Point defects in crystals that contain carbon: defect formation energy and maximum gap near the Fermi level

This table lists defect formation energy and maximum gap near the Fermi level for 6 point defects in crystals that contain carbon, all calculated with PBE in VASP.

```
crystal,crystal structure,defect,defect formation energy (eV),max. gap near the Fermi level (eV)
SiC,P6_3mc,"Si vacancy (site 2 of 3), cell of 47 atoms",6.3,0.529
HfSiC2,P3m1,"C-on-Si antisite (site 2 of 3), cell of 36 atoms",5.0,0.535
TiSi2C3,I-4m2,"C-on-Si antisite, cell of 54 atoms",4.0,0.790
Si6GeC5,P31m,"Si-on-C antisite (site 1 of 2), cell of 36 atoms",3.0,0.870
AlAuC2N4,C2/m,"Al interstitial, cell of 25 atoms",1.9,1.204
SrC2,C2/c,"Sr interstitial, cell of 25 atoms",3.1,2.452
```

Crystals with a larger maximum gap near the Fermi level mostly have a lower defect formation energy. One exception is the Sr interstitial in SrC2 against the Si-on-C antisite in Si6GeC5: the Sr interstitial in SrC2 has the larger maximum gap near the Fermi level (2.452 eV versus 0.870 eV), but its defect formation energy is higher, 3.1 eV versus 3.0 eV. Of all the crystals listed, the Sr interstitial in SrC2 comes out with the largest maximum gap near the Fermi level, 2.452 eV, while the Si vacancy in SiC has the smallest, 0.529 eV. These are neutral defects, and any atom added or removed is exchanged with its pure element.